**Table of crystals of three elements with their density, formation energy and volume per atom**

The following table collects calculated density, formation energy and volume per atom for 15 crystals of three elements. We obtain them with PBEsol in VASP. The mean atomic mass in the table follows from the formula rather than from the calculations.

```
crystal        structure  density (g/cm³)  formation energy (eV/atom)  mean atomic mass (u)  volume per atom (Å³)
LiNbF3               R-3             4.96                     -2.5797                 31.37                10.492
Sn2OF2          P4_2/nmc             5.74                     -1.8734                 58.28                16.847
Li8S3O             Pm-3m             1.75                     -1.4145                 13.97                13.272
LiAgO2              R-3m             5.93                     -0.6680                 36.70                10.283
Lu2BiAs           P4/nmm             9.18                     -0.6679                158.46                28.668
ZrNiSi2           Pmc2_1             5.81                     -0.5174                 51.52                14.716
Co3Ru2Si10          R-3m             5.46                     -0.4772                 43.99                13.382
Ta3VSe10             P-4             6.49                     -0.3335                 98.82                25.296
Ga7Sb2P5             R3m             4.70                     -0.2542                 63.32                22.355
Mg8GeSn3           Pm-3m             3.52                     -0.2231                 51.93                24.466
ScZnSb      half-Heusler             5.92                     -0.2066                 77.37                21.704
Sb4Te3Se3           C2/m             6.36                     -0.1848                110.68                28.915
CuPSe               Pnma             5.06                     -0.1391                 57.83                18.991
In3AsP2            P-3m1             6.31                     -0.0359                 80.22                21.104
NiCuRu              I4mm            10.46                      0.1771                 74.44                11.816
```

- Crystals with a larger volume per atom mostly have a higher mean atomic mass as well.
- Mg8GeSn3 runs against this tendency: its volume per atom is larger than that of NiCuRu (24.466 Å³ against 11.816 Å³), yet its mean atomic mass is lower (51.93 u against 74.44 u).
- Of all entries, Sb4Te3Se3 has the largest volume per atom, at 28.915 Å³, and LiAgO2 the smallest volume per atom, at 10.283 Å³.
- The mean volume per atom is 11.349 Å³ among the 3 crystals that contain lithium, compared with 20.688 Å³ among the others.